Heat capacity at 300 K, Poisson's ratio and Debye temperature of crystals of three elements

For this table I ran VASP with PBEsol on 12 crystals of three elements and took their heat capacity at 300 K, Poisson's ratio and Debye temperature from the output. The mean atomic mass I list is simply worked out from the formula of each crystal.

```
crystal,mean atomic mass (u),isobaric heat capacity at 300 K (J/(K·mol of atoms)),Poisson's ratio,elastic Debye temperature (K)
ScHf3B8 (P6/mmm),55.6,16,0.121,790.1
Zr3HfC4 (Pm-3m),62.5,19,0.207,653.1
ScTi3N4 (Pm-3m),30.6,19,0.213,943.8
NaAlGe (half-Heusler),40.9,24,0.215,386.3
SrCaS2 (P4/mmm),48.0,24,0.230,386.0
KMgSb (P4/nmm),61.7,25,0.241,226.3
In3SbAs2 (I-4m2),102.7,24,0.301,217.5
Zn4TeSe3 (P-43m),78.3,24,0.303,259.5
TaRuW2 (F-43m),162.4,25,0.317,356.4
TiRhSb (half-Heusler),90.8,23,0.329,344.9
MgNiP (half-Heusler),38.0,23,0.344,418.6
Y3GaN4 (P-4m2),49.1,20,0.386,328.4
```

- Of all the crystals here, ScTi3N4 has the highest Debye temperature, 943.8 K, and In3SbAs2 the lowest Debye temperature, 217.5 K.
- Where the heat capacity at 300 K is higher, the Debye temperature is mostly lower.
- An exception I noticed is NaAlGe: its heat capacity at 300 K of 24 J/(K·mol of atoms) is above the 20 J/(K·mol of atoms) of Y3GaN4, but its Debye temperature, 386.3 K, is higher than the 328.4 K I get for Y3GaN4.
- If I take only the 3 crystals that contain antimony, the Debye temperature averages 262.9 K. The others average 502.5 K.